This table gives the band gap and ionisation energy of 16 single layers. Every value was computed with HSE06@PBE using GPAW. Structures used here were relaxed beforehand with LDA.

| crystal | band gap (eV) | ionisation energy (eV) |
|---|---|---|
| SnTe | 0.76 | 3.87 |
| Sn8Te3Se4S | 0.78 | 3.96 |
| Sn8TeSe4S3 | 1.08 | 4.22 |
| PbTe | 1.45 | 4.47 |
| SnBi2Te4 | 0.91 | 4.99 |
| PbO | 3.36 | 5.54 |
| BiSbSe3 | 0.99 | 5.67 |
| WMoS4 | 2.42 | 5.98 |
| BiSbS3 | 1.20 | 6.11 |
| ZrSeS | 1.40 | 6.14 |
| GaN | 3.70 | 6.19 |
| BN | 5.62 | 6.60 |
| PtSnS4 | 2.09 | 6.63 |
| ZrHfBr2N2 | 3.02 | 6.78 |
| ZnCd3Br8 | 4.69 | 7.79 |
| ZnCd3F8 | 6.21 | 10.41 |

In general, a larger band gap goes with a higher ionisation energy in this table. For PbO (band gap 3.36 eV, ionisation energy 5.54 eV) and ZrSeS (band gap 1.40 eV, ionisation energy 6.14 eV), the tendency fails: the larger band gap belongs to PbO, yet its ionisation energy is lower. Averaged over the 5 crystals that contain tellurium, the band gap is 1.00 eV. For the rest, it is 3.15 eV. ZnCd3F8 has the largest band gap in the table, at 6.21 eV, and SnTe the smallest, at 0.76 eV.